We calculated the outward shift of the neighbours, maximum shift of a host atom and defect formation energy of 7 silicon vacancies with SevenNet-0 in SevenNet 0.13.0. The table collects the results.

| crystal | crystal structure | defect | mean outward shift of neighbours (Å) | max. shift of a host atom (Å) | defect formation energy (eV) |
|---|---|---|---|---|---|
| Si5Sn | P-1 | Si vacancy (site 3 of 5), cell of 23 atoms | -0.430 | 2.0 | 1.22 |
| SiGe3 | P3m1 | Si vacancy (site 2 of 2), cell of 31 atoms | -0.231 | 0.3 | 1.32 |
| Si9Ge5 | C2 | Si vacancy (site 2 of 5), cell of 27 atoms | -0.205 | 0.3 | 1.89 |
| SiGe | C2/m | Si vacancy (site 2 of 3), cell of 35 atoms | -0.229 | 0.4 | 2.14 |
| Mn2FeSi | Heusler | Si vacancy, cell of 31 atoms | -0.071 | 0.1 | 2.32 |
| Ta2Si | I4/mcm | Si vacancy, cell of 23 atoms | -0.013 | 0.1 | 2.87 |
| SiGeO4 | P2_1 | Si vacancy, cell of 23 atoms | -0.226 | 0.5 | 15.37 |

Where the maximum shift of a host atom is larger, the outward shift of the neighbours is mostly smaller. Compared with the Si vacancy in SiGe3, the Si vacancy in SiGeO4 has the larger maximum shift of a host atom (0.5 Å against 0.3 Å), yet its outward shift of the neighbours is larger, at -0.226 Å against -0.231 Å. Only neutral defects are treated, and atoms are exchanged with the pure elements.